## Crystals of space group R-3m that contain ruthenium: Poisson's ratio, volume per atom and Debye temperature

This file covers 19 crystals of space group R-3m that contain ruthenium. Their Poisson's ratio, volume per atom and Debye temperature are results of calculations with PET-OMat-S in UPET, not measured values.

| crystal | Poisson's ratio | volume per atom (Å³) | elastic Debye temperature (K) |
|---|---|---|---|
| Hf3RuN4 | 0.26 | 11.102 | 507.6 |
| IrRuSi4 | 0.38 | 15.539 | 343.1 |
| Hf2NiRuSi2 | 0.35 | 17.418 | 284.4 |
| CoNi2Ru | 0.29 | 11.767 | 475.4 |
| Ta2NiRuSi2 | 0.36 | 16.647 | 300.8 |
| Ni3Ru | 0.30 | 11.712 | 470.8 |
| Al4NiRhRu2 | 0.26 | 13.124 | 536.5 |
| Li3PdRu3O8 | 0.39 | 10.380 | 308.8 |
| Cu4Ru | 0.33 | 12.378 | 374.9 |
| Ir3Ru4 | 0.23 | 14.101 | 479.1 |
| Zr2NiRuSi2 | 0.35 | 17.635 | 335.8 |
| Zr2Ru3N5 | 0.28 | 10.524 | 622.9 |
| RuMoN2 | 0.35 | 9.825 | 506.2 |
| PdRuSi4 | 0.44 | 15.659 | 237.7 |
| Al4Ni2AgRu | 0.33 | 13.493 | 410.7 |
| Co3Ru2Si10 | 0.36 | 13.796 | 428.1 |
| Ti2NiRuSi2 | 0.37 | 15.536 | 370.3 |
| FeRu | 0.20 | 12.885 | 434.5 |
| Ni2PtRu | 0.30 | 12.922 | 398.3 |

- Values of the Poisson's ratio lie between 0.20, for FeRu, and 0.44, for PdRuSi4.
- In general, a higher Debye temperature is accompanied by a lower Poisson's ratio, with some exceptions.
- One case that departs from this is RuMoN2, whose Debye temperature of 506.2 K exceeds the 398.3 K of Ni2PtRu, while its Poisson's ratio of 0.35 is higher than the 0.30 of Ni2PtRu.
- Separating the 7 crystals that contain silicon from the others gives mean values of the Poisson's ratio of 0.37 and 0.29, respectively.
- Co3Ru2Si10 and FeRu differ little in the Debye temperature, at 428.1 K and 434.5 K, but their Poisson's ratio, 0.36 and 0.20, is distinctly different.